**Crystals that contain lanthanum: calculated density and volume per atom**

For 10 crystals that contain lanthanum, the density and volume per atom were calculated with rVV10 using Quantum ESPRESSO, and the results are collected in the table. Unlike the other columns, the mean atomic mass did not come from the calculations. It followed directly from the formula.

\begin{tabular}{lrrr}
\hline
crystal & density (g/cm³) & volume per atom (Å³) & mean atomic mass (u) \\
\hline
LiLaBr4 (R-3m) & 4.501 & 28.62 & 77.58 \\
LaMg (CsCl type) & 4.365 & 31.04 & 81.61 \\
LaBi2ClO4 (P4/mmm) & 7.448 & 18.29 & 82.04 \\
LaPd2P2 (I4/mmm) & 7.492 & 18.34 & 82.74 \\
LaP (rock salt) & 5.003 & 28.19 & 84.94 \\
LaAs (rock salt) & 5.905 & 30.07 & 106.92 \\
LaPbPI2 (P-6m2) & 4.630 & 45.25 & 126.18 \\
LaIn (CsCl type) & 6.745 & 31.23 & 126.86 \\
LaSb (rock salt) & 6.080 & 35.59 & 130.34 \\
LaBi (rock salt) & 7.729 & 37.37 & 173.94 \\
\hline
\end{tabular}

A higher mean atomic mass tended to go with a larger volume per atom in this set. The tendency did not hold for LaP and LaMg. Although the mean atomic mass of LaP was higher (84.94 u, compared with 81.61 u), its volume per atom came out smaller (28.19 Å³, compared with 31.04 Å³). In this set, the volume per atom was largest for LaPbPI2, with 45.25 Å³, and smallest for LaBi2ClO4, with 18.29 Å³.